# Crystals of space group P4_2/mnm: band gaps

For 7 crystals of space group P4_2/mnm, the band gaps were calculated with PBEsol using CP2K 2026.2, and the results are collected below. Each crystal structure had first been relaxed with PBE, and these calculations build on that. Unlike the other columns, the mean atomic mass is not computed but simply read off from the formula.

| crystal | band gap (eV) | mean atomic mass (u) |
|---|---|---|
| MgNb2Se6 | 0.000 | 75.99 |
| MgNb2O6 | 2.163 | 34.01 |
| MgTa2O6 | 2.808 | 53.58 |
| MgNb2S6 | 0.000 | 44.72 |
| Ga3Fe | 0.427 | 66.25 |
| VO2 | 0.000 | 27.65 |
| Ta2ZnO6 | 2.718 | 58.14 |

The band gap does not follow the mean atomic mass in any clear way here. Splitting the table helps here: 4 crystals contain oxygen, with a mean band gap of 1.922 eV, against 0.142 eV for the others.